Listed below are 6 crystals that contain antimony with their net spin moment per atom and density of states near the Fermi level. All values were calculated with PBE in PySCF. The calculations were done on structures that had previously been relaxed with PBEsol.

```
crystal,structure,net moment per atom (μB),DOS within 0.2 eV of the Fermi level (states/eV per atom)
ScMn2Sb2,P-3m1,0.000,0.7
YMn2Sb2,P-3m1,0.000,0.6
LuMn2Sb2,P-3m1,0.000,0.6
Sr2VSbO6,P4/mmm,0.155,0.2
CrSb,NiAs type,1.349,0.5
GdAuSb2,P4/nmm,1.764,0.3
```

The density of states near the Fermi level is highest for ScMn2Sb2 (0.7 states/eV per atom) and lowest for Sr2VSbO6 (0.2 states/eV per atom). The density of states near the Fermi level and the net spin moment per atom broadly run in opposite directions: the crystals with a higher density of states near the Fermi level mostly have a smaller net spin moment per atom.

An exception is seen with CrSb and Sr2VSbO6: CrSb has the higher density of states near the Fermi level (0.5 states/eV per atom against 0.2 states/eV per atom), yet its net spin moment per atom (1.349 μB) is larger than that of Sr2VSbO6 (0.155 μB). For the 3 crystals that contain manganese, the mean density of states near the Fermi level is 0.6 states/eV per atom. For the remaining ones, it is 0.3 states/eV per atom.